For 6 films with (110) faces, the work function and density of states near the Fermi level were calculated with PW91, using PySCF 2.15.1, and are listed in the table. The crystal structures had been relaxed with PBE before these calculations.

<table>
<tr><th>crystal</th><th>crystal structure</th><th>film</th><th>work function (eV)</th><th>DOS within 0.2 eV of the Fermi level (states/eV per atom)</th></tr>
<tr><td>PtSn4(110)</td><td>Ccce</td><td>8.5 Å</td><td>4.161</td><td>0.48</td></tr>
<tr><td>TaWMo2(110)</td><td>Heusler</td><td>4.5 Å</td><td>4.643</td><td>0.97</td></tr>
<tr><td>Mo(110)</td><td>–</td><td>9 Å, Mo at the surface</td><td>4.817</td><td>0.97</td></tr>
<tr><td>InSe(110)</td><td>rock salt</td><td>4.2 Å</td><td>4.934</td><td>0.52</td></tr>
<tr><td>ZnRhIrGe(110)</td><td>F-43m</td><td>6.5 Å</td><td>4.948</td><td>0.55</td></tr>
<tr><td>WMo(110)</td><td>–</td><td>9 Å, W at the surface</td><td>4.966</td><td>0.77</td></tr>
</table>

The density of states near the Fermi level does not follow the work function in any clear way across this set. The crystals InSe(110) and WMo(110) have nearly the same work function (4.934 eV and 4.966 eV), but clearly different values of the density of states near the Fermi level: 0.52 states/eV per atom and 0.77 states/eV per atom.